**Crystals that contain aluminium: minimum direct gap, mean nearest-neighbour distance and density**

For 8 crystals that contain aluminium, the minimum direct gap, mean nearest-neighbour distance and density given below were calculated at the r2SCAN+SOC level using the unnamed plane-wave code. Unlike the other columns, the mean atomic mass is determined by the formula alone.

```
crystal              minimum direct gap (eV)  mean atomic mass (u)  mean nearest-neighbour distance (Å)  density (g/cm³)
ScAl3N4 (P-43m)                        4.189                  22.7                               1.9330             3.32
ZnAlPSe (R3m)                          2.566                  50.6                               2.3709             3.91
GaAlP2 (P3m1)                          2.026                  39.7                               2.3644             3.22
Al5InAs6 (C222)                        1.766                  58.3                               2.4724             4.08
Al3Ga2InN6 (P3m1)                      1.757                  34.9                               1.9204             5.03
Al3AgAs2Se2 (P-4m2)                    1.602                  62.1                               2.4641             4.33
Al3SbAsP (P3m1)                        0.944                  51.4                               2.4510             3.54
Al2In2P3N (Pmm2)                       0.569                  48.8                               2.2104             4.06
```

Crystals with a larger mean nearest-neighbour distance tend to have a higher mean atomic mass as well. The tendency does not hold for ScAl3N4 and Al3Ga2InN6. Although ScAl3N4 has a larger mean nearest-neighbour distance (1.9330 Å, against 1.9204 Å for Al3Ga2InN6), its mean atomic mass of 22.7 u is lower than the 34.9 u of Al3Ga2InN6. In terms of mean nearest-neighbour distance, Al5InAs6 (2.4724 Å) and Al3Ga2InN6 (1.9204 Å) mark the two ends of the range.